**Listing of maximum zone-centre phonon frequency without LO shift, formation energy and volume per atom for crystals that contain aluminium**

Runs with PET-MAD-S 1.6 in UPET give the maximum zone-centre phonon frequency without LO shift, formation energy and volume per atom of 17 crystals that contain aluminium shown below.

```
crystal,structure,"max. phonon at Γ, no LO shift (cm⁻¹)",formation energy (eV/atom),volume per atom (Å³)
YSc2AlN4,I4/mmm,549.3,-1.805,11.6
Al5Cu,I4/mcm,383.0,-0.035,15.9
Al5As2P3,C2,423.2,-0.684,21.4
TaAl6W,C2/m,381.6,-0.300,15.2
Al2SbP,R3m,409.0,-0.403,24.8
TaAlN,P4/nmm,638.7,-0.732,13.0
NbAl5,P6_322,360.2,-0.242,16.0
AlMo4SiN2,P-6m2,574.1,-0.337,12.4
Ta2AlCu,Pmmm,349.1,-0.075,15.5
Al2SbAs2P,Imm2,378.9,-0.170,25.4
NaAlAg3,P6/mmm,302.1,-0.030,19.3
Sc5AlN6,C2/m,686.6,-2.053,10.8
YAl2Ga3N6,P3m1,840.4,-1.054,12.1
Al4CuRu,Cmmm,411.5,-0.362,13.9
InAlSb2,P3m1,310.1,-0.226,32.2
Al3GaSb3As,Cm,344.0,-0.311,27.7
Nb2Al2CN3,Cmmm,762.5,-0.875,9.9
```

The formation energy is highest for NaAlAg3, at -0.030 eV/atom, and lowest for Sc5AlN6, at -2.053 eV/atom. A higher maximum zone-centre phonon frequency without LO shift mostly comes with a lower formation energy. Exceptions exist, among them Al5Cu and Al3GaSb3As. The maximum zone-centre phonon frequency without LO shift of Al5Cu is higher (383.0 cm⁻¹ versus 344.0 cm⁻¹), while its formation energy is higher (-0.035 eV/atom versus -0.311 eV/atom). Crystals that contain nitrogen (6 in the table) average -1.143 eV/atom in formation energy, against -0.258 eV/atom for the others.